Crystals that contain aluminium and their density, volume per atom and formation energy

Below you'll find 12 crystals that contain aluminium with their density, volume per atom and formation energy. These are calculated values. The method was PBEsol, run in VASP. Unlike the other columns, the mean atomic mass is fixed by the formula.

```json
[
  {"crystal": "ZrAlW2C4 (C2/m)", "density (g/cm³)": 10.473, "volume per atom (Å³)": 10.582, "formation energy (eV/atom)": -0.17, "mean atomic mass (u)": 67},
  {"crystal": "AlAuTeSe (P4mm)", "density (g/cm³)": 8.247, "volume per atom (Å³)": 21.671, "formation energy (eV/atom)": -0.23, "mean atomic mass (u)": 108},
  {"crystal": "Al3CoRh2 (P-3m1)", "density (g/cm³)": 7.611, "volume per atom (Å³)": 12.570, "formation energy (eV/atom)": -0.92, "mean atomic mass (u)": 58},
  {"crystal": "CaHfAl2O6 (P4/mmm)", "density (g/cm³)": 6.340, "volume per atom (Å³)": 9.652, "formation energy (eV/atom)": -3.05, "mean atomic mass (u)": 37},
  {"crystal": "BaZrAl2O6 (R32)", "density (g/cm³)": 5.801, "volume per atom (Å³)": 10.835, "formation energy (eV/atom)": -2.99, "mean atomic mass (u)": 38},
  {"crystal": "NaAlPb (P4/nmm)", "density (g/cm³)": 5.452, "volume per atom (Å³)": 26.107, "formation energy (eV/atom)": -0.04, "mean atomic mass (u)": 86},
  {"crystal": "AlInSbN (P3m1)", "density (g/cm³)": 5.393, "volume per atom (Å³)": 21.365, "formation energy (eV/atom)": -0.01, "mean atomic mass (u)": 69},
  {"crystal": "Y2Sc3AlN6 (C2/m)", "density (g/cm³)": 4.964, "volume per atom (Å³)": 11.811, "formation energy (eV/atom)": -1.78, "mean atomic mass (u)": 35},
  {"crystal": "ZnAl2Se4 (spinel)", "density (g/cm³)": 4.914, "volume per atom (Å³)": 21.010, "formation energy (eV/atom)": -0.81, "mean atomic mass (u)": 62},
  {"crystal": "ScAlCdO4 (R3m)", "density (g/cm³)": 4.796, "volume per atom (Å³)": 12.284, "formation energy (eV/atom)": -2.41, "mean atomic mass (u)": 35},
  {"crystal": "Al5InAs6 (Cm)", "density (g/cm³)": 4.083, "volume per atom (Å³)": 23.700, "formation energy (eV/atom)": -0.39, "mean atomic mass (u)": 58},
  {"crystal": "Li2AlFeO4 (Pmn2_1)", "density (g/cm³)": 3.185, "volume per atom (Å³)": 10.474, "formation energy (eV/atom)": -2.17, "mean atomic mass (u)": 20}
]
```

Crystals with a larger volume per atom mostly have a higher formation energy as well. It is a tendency, not a strict rule. Al3CoRh2 is one case that doesn't fit. Its volume per atom of 12.570 Å³ is larger than the 10.582 Å³ of ZrAlW2C4. Its formation energy of -0.92 eV/atom is lower than the -0.17 eV/atom of ZrAlW2C4.